## Minimum direct gap and mean nearest-neighbour distance in sheets that contain thallium

The table below lists 9 sheets that contain thallium. For each crystal it gives the minimum direct gap and mean nearest-neighbour distance. All values were calculated with r2SCAN in VASP.

\begin{tabular}{lrrr}
\hline
crystal & form & minimum direct gap (eV) & mean nearest-neighbour distance (Å) \\
\hline
TlBr & single layer & 3.549 & 3.08 \\
Tl2Se & single layer & 1.984 & 3.02 \\
Tl2S & single layer & 1.967 & 2.91 \\
Tl2Pt4Bi3Cl3 & single layer & 1.607 & 2.65 \\
Tl2Pt4Bi3Br3 & single layer & 1.525 & 2.71 \\
Tl2Pt4Bi3I3 & single layer & 1.406 & 2.76 \\
Tl2O & turned 180°, Tl over Tl & 0.916 & 2.54 \\
Ga3Tl3Te2Se4 & single layer & 0.794 & 2.58 \\
GaTlSeS & single layer & 0.749 & 2.53 \\
\hline
\end{tabular}

Let us start with the mean nearest-neighbour distance. TlBr has the largest mean nearest-neighbour distance in the table, at 3.08 Å. GaTlSeS has the smallest, at 2.53 Å. The minimum direct gap and the mean nearest-neighbour distance tend to move together. Where the minimum direct gap is larger, the mean nearest-neighbour distance is usually larger too. A few crystals may not follow this. Take Tl2Pt4Bi3Cl3 and Tl2Pt4Bi3I3 as a counterexample. Their minimum direct gap values are 1.607 eV and 1.406 eV. Their mean nearest-neighbour distance values are 2.65 Å and 2.76 Å. So Tl2Pt4Bi3Cl3 has the larger minimum direct gap, but its mean nearest-neighbour distance is smaller.